Each row is one of 15 crystals of space group R-3m that contain molybdenum. The columns give the elastic constant C44, Young's modulus and bulk modulus. These are calculated values (MACE-MPA-0, MACE).

```
crystal,C44 (GPa),Young's modulus (GPa),bulk modulus (GPa)
Zr2TiMo2N5,143,243,244.61
NbMo,9,199,250.59
Al2FeCo4Mo,56,169,229.32
CrMoN2,121,233,220.04
ZrMoN2,126,189,224.84
Ga2Fe3Mo3,49,145,190.05
Zr4MoN5,129,264,238.30
Mo3Sb2,29,83,94.14
TiMoN2,142,301,278.24
Cr4MoN5,77,138,164.06
Cr7Mo6,63,187,193.35
TiMo3,105,229,248.72
Ta4CoRuMo2,119,302,274.19
TiCo4Mo,71,205,178.32
Cu7Mo6,74,214,251.08
```

Mo3Sb2 has the lowest Young's modulus of all entries. Ta4CoRuMo2 has the highest Young's modulus. Compare the Young's modulus and bulk modulus columns. Mostly, where the Young's modulus is higher, the bulk modulus is higher too. Take CrMoN2 and NbMo. The Young's modulus of CrMoN2 is higher (233 GPa vs. 199 GPa), but its bulk modulus is lower (220.04 GPa vs. 250.59 GPa). This goes against the trend.